Given below: minimum direct gap, density and mean nearest-neighbour distance of 11 crystals that contain selenium. All values were calculated with PBE, using VASP 6.6.1.

| crystal | structure | minimum direct gap (eV) | density (g/cm³) | mean nearest-neighbour distance (Å) |
|---|---|---|---|---|
| Rb2CdSe2O6 | R-3m | 3.6 | 4.466 | 2.03 |
| CaZrSeO2 | Amm2 | 2.5 | 4.286 | 2.37 |
| Na2ZnSe2 | P2_1/c | 1.7 | 3.599 | 2.64 |
| Na3PSe4 | I-43m | 1.1 | 3.438 | 2.53 |
| Zn5TeSeS3 | Imm2 | 1.0 | 4.631 | 2.42 |
| ZnCdSe2 | P-4m2 | 0.7 | 5.247 | 2.55 |
| Zn6SnTe6Se | Cm | 0.6 | 5.603 | 2.67 |
| ZnCdTeSe | Pm | 0.6 | 5.399 | 2.60 |
| TlAg3Se2 | C2/m | 0.5 | 7.703 | 2.77 |
| TlBiSeS | C2/m | 0.4 | 7.450 | 2.98 |
| Mg2Hg2TeSe3 | Cm | 0.3 | 5.567 | 2.66 |

Of all entries, Rb2CdSe2O6 has the largest minimum direct gap and Mg2Hg2TeSe3 the smallest: 3.6 eV and 0.3 eV. In most cases, the crystal with the larger minimum direct gap has the lower density. This does not hold for Rb2CdSe2O6 and Na3PSe4. The minimum direct gap of Rb2CdSe2O6, 3.6 eV, exceeds the 1.1 eV of Na3PSe4, but the density of Rb2CdSe2O6 is higher: 4.466 g/cm³ against 3.438 g/cm³. The tendency fails for TlAg3Se2 and Mg2Hg2TeSe3 too: with 0.5 eV against 0.3 eV, TlAg3Se2 has the larger minimum direct gap, but with 7.703 g/cm³ against 5.567 g/cm³, its density is higher than that of Mg2Hg2TeSe3.